Computed lattice parameter b, Poisson's ratio, bulk modulus and transverse speed of sound of crystals of space group P2_1/c that contain selenium

This table gives the lattice parameter b, Poisson's ratio, bulk modulus and transverse speed of sound of 6 crystals of space group P2_1/c that contain selenium. The values are results of calculations with MACE-MPA-0 in MACE 0.3.16.

```json
[
  {"crystal": "PdPtSe4", "b (Å)": 6.2328, "Poisson's ratio": 0.3497, "bulk modulus (GPa)": 79.8, "transverse speed of sound (km/s)": 1.77},
  {"crystal": "TaRuSe4", "b (Å)": 6.1665, "Poisson's ratio": 0.3349, "bulk modulus (GPa)": 135.1, "transverse speed of sound (km/s)": 2.45},
  {"crystal": "SiSnSe4", "b (Å)": 6.9091, "Poisson's ratio": 0.3263, "bulk modulus (GPa)": 40.4, "transverse speed of sound (km/s)": 1.75},
  {"crystal": "VInSe4", "b (Å)": 6.4755, "Poisson's ratio": 0.3161, "bulk modulus (GPa)": 58.6, "transverse speed of sound (km/s)": 2.03},
  {"crystal": "TaSeN", "b (Å)": 5.8590, "Poisson's ratio": 0.2879, "bulk modulus (GPa)": 124.0, "transverse speed of sound (km/s)": 2.45},
  {"crystal": "IrRuSe4", "b (Å)": 6.0331, "Poisson's ratio": 0.2478, "bulk modulus (GPa)": 168.3, "transverse speed of sound (km/s)": 3.33}
]
```

An inverse trend is visible. Crystals with a higher transverse speed of sound mostly show a smaller lattice parameter b. VInSe4 is an exception. Its transverse speed of sound is higher than that of PdPtSe4 (2.03 km/s against 1.77 km/s). Yet its lattice parameter b, 6.4755 Å, is larger than that of PdPtSe4, 6.2328 Å. The lattice parameter b reaches its maximum for SiSnSe4 and its minimum for TaSeN. The two values are 6.9091 Å and 5.8590 Å.